### Point defects in crystals that contain cadmium: calculated change in volume per atom, maximum gap near the Fermi level and distance to the site's neighbours

We report the change in volume per atom, maximum gap near the Fermi level and distance to the site's neighbours of 19 point defects in crystals that contain cadmium, calculated at the PBE level with Quantum ESPRESSO.

| crystal | crystal structure | defect | change in volume (%) | max. gap near the Fermi level (eV) | mean distance to neighbours (Å) |
|---|---|---|---|---|---|
| MgZnCd2Te4 | I-4 | 25% Bi | 1.621 | 0.473 | 2.85 |
| ZnCd2S3 | P3m1 | Mg-doped, cell of 24 atoms | -1.060 | 1.325 | 2.46 |
| Cd2SeS | P-4m2 | Cl-doped, cell of 32 atoms | 1.398 | 0.647 | 2.86 |
| Cd4Se3S | P-43m | Br-doped, cell of 32 atoms | 2.814 | 0.550 | 2.96 |
| Zn2CdO3 | P3m1 | Ga-doped, cell of 24 atoms | -2.190 | 0.202 | 1.90 |
| Mg2BeCd2Te5 | R3m | S-doped, cell of 30 atoms | -2.626 | 1.258 | 2.52 |
| Zn5CdO6 | P3m1 | Li-doped, cell of 36 atoms | -0.893 | 0.419 | 2.03 |
| MgCd3S4 | P-43m | P-doped, cell of 32 atoms | 0.231 | 1.298 | 2.52 |
| CdBiS2Br | C2/m | Cl-doped, cell of 30 atoms | 1.716 | 1.569 | 2.92 |
| CdS | wurtzite | Mn-doped, cell of 36 atoms | -1.055 | 0.821 | 2.42 |
| Cd2TeS | P-4m2 | As-doped, cell of 32 atoms | 0.542 | 0.286 | 2.64 |
| BaCd2P2 | P-3m1 | S-doped, cell of 30 atoms | 0.897 | 0.576 | 2.86 |
| ZnCdSeS | R3m | 14.3% P | -0.419 | 0.742 | 2.39 |
| Mg3Zn2CdO6 | P3m1 | Al-doped, cell of 36 atoms | -0.508 | 0.696 | 1.82 |
| CdF2 | fluorite | In-doped, cell of 24 atoms | 0.831 | 2.616 | 2.27 |
| Mg4CdS5 | R3m | 20% I | 11.338 | 1.241 | 3.07 |
| Zn3CdS4 | P-43m | Ga-doped, cell of 32 atoms | 1.570 | 1.457 | 2.43 |
| Cd4SeS3 | P-43m | Cl-doped, cell of 32 atoms | 2.045 | 0.802 | 2.84 |
| MgCd2Te2Se | P3m1 | Cl-doped, cell of 24 atoms | 2.142 | 0.422 | 2.89 |

Values of the distance to the site's neighbours range from 1.82 Å for Al-doped Mg3Zn2CdO6 to 3.07 Å for Mg4CdS5 with 20% I. On the whole, the data show a positive tendency, with a larger distance to the site's neighbours mostly found alongside a larger change in volume per atom. One exception is In-doped CdF2 relative to S-doped Mg2BeCd2Te5. The change in volume per atom is 0.831 % for In-doped CdF2 and -2.626 % for S-doped Mg2BeCd2Te5, but the distance to the site's neighbours of In-doped CdF2, 2.27 Å, is smaller than the 2.52 Å of S-doped Mg2BeCd2Te5. The 3 crystals that contain oxygen have a mean distance to the site's neighbours of 1.92 Å, compared with 2.68 Å for the remainder.